## Table of crystals that contain nitrogen with maximum zone-centre phonon frequency without LO shift, minimum optical phonon frequency, density of states near the Fermi level and formation energy

For 12 crystals that contain nitrogen I ran PBEsol calculations in VASP 6.6.1. The table gives the resulting maximum zone-centre phonon frequency without LO shift, minimum optical phonon frequency, density of states near the Fermi level and formation energy.

```
crystal            max. phonon at Γ, no LO shift (cm⁻¹)  min. optical phonon at Γ (cm⁻¹)  DOS within 0.2 eV of the Fermi level (states/eV per atom)  formation energy (eV/atom)
GdYN2 (P4/mmm)                                   412.77                           142.89                                                       0.04                      -1.819
Sc3AlN (Pm-3m)                                   516.25                           222.67                                                       0.46                      -1.169
Zr3CN2 (I4/mmm)                                  556.16                           176.44                                                       0.27                      -1.657
TiMoN (P3m1)                                     600.12                           197.73                                                       0.40                      -0.999
AlGa2AsN2 (Imm2)                                 640.30                           101.55                                                       0.07                      -0.466
Ti3CN2 (Immm)                                    660.42                           251.58                                                       0.35                      -1.641
ZrVCN (R3m)                                      661.59                           168.04                                                       0.44                      -1.090
Al4SbAsN2 (P-42m)                                676.68                           108.92                                                       0.27                      -0.483
HfVCN (R3m)                                      688.04                           160.92                                                       0.44                      -1.146
Al4PN3 (R3m)                                     727.68                            95.32                                                       0.14                      -1.030
LiCu2N2 (I4/mmm)                                 940.51                           -31.00                                                       0.22                       0.313
Au4BN2Cl (P4/mmm)                               1376.45                           -44.74                                                       0.19                       0.533
```

A higher minimum optical phonon frequency tends to go with a higher density of states near the Fermi level, though not in every case. Compare GdYN2 and LiCu2N2. The minimum optical phonon frequency of GdYN2 is higher (142.89 cm⁻¹ against -31.00 cm⁻¹), but its density of states near the Fermi level, 0.04 states/eV per atom, is lower than that of LiCu2N2, 0.22 states/eV per atom.

A further case is Ti3CN2 and ZrVCN. Ti3CN2 has a higher minimum optical phonon frequency than ZrVCN (251.58 cm⁻¹ vs. 168.04 cm⁻¹), while its density of states near the Fermi level is lower (0.35 states/eV per atom vs. 0.44 states/eV per atom). The density of states near the Fermi level is highest for Sc3AlN, with 0.46 states/eV per atom, and lowest for GdYN2, with 0.04 states/eV per atom.

Negative values in the table stand for imaginary frequencies. Where one appears, I take the structure to be unstable in this form.